Calculations with PBE, performed in GPAW 26.7.0 with local orbitals, yield the work function and density of states near the Fermi level of the 6 films that contain vanadium listed below.

```
crystal	crystal structure	film	work function (eV)	DOS within 0.2 eV of the Fermi level (states/eV per atom)
TiVO4(100)	Cmmm	13.0 Å	5.8	0.27
HfVSi4(010)	Amm2	7.1 Å	4.5	0.42
TiVC2(10-10)	R-3m	4.3 Å	4.3	0.63
TiVSi4(110)	F222	6.1 Å	4.2	0.85
VP(10-10)	NiAs type	13.6 Å	4.8	0.86
TiVGe2(100)	Immm	7.1 Å	4.1	1.05
```

The density of states near the Fermi level and the work function tend to move in opposite directions across the table. An exception is VP(10-10) compared with TiVC2(10-10). Although VP(10-10) has the higher density of states near the Fermi level, 0.86 states/eV per atom against 0.63 states/eV per atom, its work function of 4.8 eV is larger than the 4.3 eV of TiVC2(10-10).